# Comparing arsenic-doped crystals by change in volume per atom and substitution energy

Using PET-OMat-S in UPET, we calculated the change in volume per atom and substitution energy of 12 arsenic-doped crystals, and the results are collected in the table below.

```
crystal  crystal structure                                                               defect  change in volume (%)  substitution energy (eV)
WSiGe               P4/nmm                                           As-doped, cell of 24 atoms                 0.979                     0.968
Ag3SBr                  R3                                           As-doped, cell of 35 atoms                 0.435                     1.109
MoN                 P6_3mc                                           As-doped, cell of 48 atoms                 0.653                     4.265
MgHgS2                 R3m                                           As-doped, cell of 28 atoms                 1.314                     2.483
Pd8PI                  P-4                                           As-doped, cell of 40 atoms                 0.674                     0.794
C                  diamond  As-doped, +0.5% biaxial strain in the (111) plane, cell of 32 atoms                 2.222                     6.264
Zn3SeS2             C222_1                                           As-doped, cell of 24 atoms                 1.550                     2.119
Si4Ge                 R-3m                                           As-doped, cell of 30 atoms                −0.089                     0.297
CN                    Pnnm                                           As-doped, cell of 32 atoms                 7.060                     5.981
YSi3                I4/mmm                                           As-doped, cell of 32 atoms                 0.874                     0.028
SiGe4                 R-3m                                           As-doped, cell of 30 atoms                 0.476                     0.209
Si11Ge                P3m1                                           As-doped, cell of 36 atoms                 0.250                     0.364
```

Of all the crystals here, As-doped CN has the largest change in volume per atom, at 7.060 %, and As-doped Si4Ge the smallest change in volume per atom, at −0.089 %. The substitution energy and the change in volume per atom move together for most of these crystals, a higher substitution energy generally coming with a larger change in volume per atom. One pair that breaks the pattern is As-doped Ag3SBr and As-doped YSi3. Although As-doped Ag3SBr has a higher substitution energy (1.109 eV, compared with 0.028 eV for As-doped YSi3), its change in volume per atom is smaller (0.435 %, compared with 0.874 %). A further exception comes from As-doped MoN and As-doped WSiGe. The substitution energy of As-doped MoN is higher, 4.265 eV compared with 0.968 eV, but its change in volume per atom of 0.653 % is smaller than the 0.979 % found for As-doped WSiGe. Each defect carries no charge, and its energy assumes that atoms are exchanged with the pure elements.